**The distance to the site's neighbours and maximum gap near the Fermi level of point defects in crystals that contain aluminium**

For 13 point defects in crystals that contain aluminium, the distance to the site's neighbours and maximum gap near the Fermi level were calculated with r2SCAN+rVV10 using the unnamed code and are given below.

<table>
<tr><th>crystal</th><th>crystal structure</th><th>defect</th><th>mean distance to neighbours (Å)</th><th>max. gap near the Fermi level (eV)</th></tr>
<tr><td>AlGaIn2O6</td><td>R3</td><td>Sn-doped, cell of 40 atoms</td><td>2.0661</td><td>2.460</td></tr>
<tr><td>AlAgS2</td><td>P3m1</td><td>12.5% Se</td><td>2.4810</td><td>2.039</td></tr>
<tr><td>Al4CdP4Se</td><td>R3m</td><td>S-doped, cell of 40 atoms</td><td>2.4772</td><td>1.896</td></tr>
<tr><td>Al4SeC2S</td><td>I-4</td><td>Cl-doped, cell of 64 atoms</td><td>2.5632</td><td>1.799</td></tr>
<tr><td>AlGa3P4</td><td>P-43m</td><td>Si-doped, cell of 32 atoms</td><td>2.2782</td><td>1.775</td></tr>
<tr><td>InAlN2</td><td>P3m1</td><td>Si-doped, +1.5% biaxial strain in the (0001) plane, cell of 36 atoms</td><td>1.7902</td><td>1.585</td></tr>
<tr><td>Al3InAs3P</td><td>Pm</td><td>Zn-doped, cell of 32 atoms</td><td>2.4284</td><td>1.519</td></tr>
<tr><td>Al2GaInTeSe3</td><td>–</td><td>Sn-doped, sheet, cell of 32 atoms</td><td>2.7075</td><td>1.461</td></tr>
<tr><td>Al3As2P</td><td>P3m1</td><td>S-doped, cell of 24 atoms</td><td>2.4620</td><td>1.397</td></tr>
<tr><td>AlB2PN2</td><td>Cm</td><td>12.5% O</td><td>1.4225</td><td>0.860</td></tr>
<tr><td>Sc2AlN3</td><td>P4/mmm</td><td>O-doped, cell of 48 atoms</td><td>2.2329</td><td>0.637</td></tr>
<tr><td>Al6Ge5</td><td>R-3c</td><td>Si-doped, cell of 44 atoms</td><td>2.5392</td><td>0.450</td></tr>
<tr><td>Al2PN</td><td>R3m</td><td>6.25% O</td><td>2.3234</td><td>0.376</td></tr>
</table>

The distance to the site's neighbours varies without a discernible dependence on the maximum gap near the Fermi level. Among these crystals, the maximum gap near the Fermi level of Sn-doped AlGaIn2O6 is largest, at 2.460 eV. That of Al2PN with 6.25% O is smallest, at 0.376 eV.